### Table of density, volume per atom and density of states near the Fermi level for crystals that contain ruthenium

The table below lists the density, volume per atom and density of states near the Fermi level of 8 crystals that contain ruthenium, as calculated with PBEsol in VASP. The mean atomic mass did not come from the calculations. It was obtained directly from the formula of each crystal.

| crystal | structure | density (g/cm³) | volume per atom (Å³) | DOS within 0.2 eV of the Fermi level (states/eV per atom) | mean atomic mass (u) |
|---|---|---|---|---|---|
| PtRu2 | P-3m1 | 15.80 | 13.914 | 1.09 | 132 |
| HfRu3N4 | C2/m | 11.08 | 10.070 | 0.61 | 67 |
| TaCo5CuRu | Pmm2 | 11.37 | 11.691 | 1.23 | 80 |
| BaAl2RuO6 | R32 | 5.89 | 10.957 | 0.37 | 39 |
| RuWN2 | P3m1 | 11.63 | 11.173 | 0.56 | 78 |
| RhRu5 | P-6m2 | 12.61 | 13.349 | 0.88 | 101 |
| Al4CoNiRu2 | Cmmm | 7.15 | 12.412 | 0.47 | 53 |
| CuRu3 | P4/mmm | 11.74 | 12.974 | 1.23 | 92 |

Of the crystals in the table, PtRu2 had the largest volume per atom, at 13.914 Å³, and HfRu3N4 the smallest, at 10.070 Å³. The table showed a tendency for the volume per atom to be larger in crystals where the mean atomic mass was higher. This tendency did not hold for RuWN2 and Al4CoNiRu2. Although RuWN2 had the higher mean atomic mass (78 u against 53 u), its volume per atom of 11.173 Å³ was smaller than the 12.412 Å³ of Al4CoNiRu2.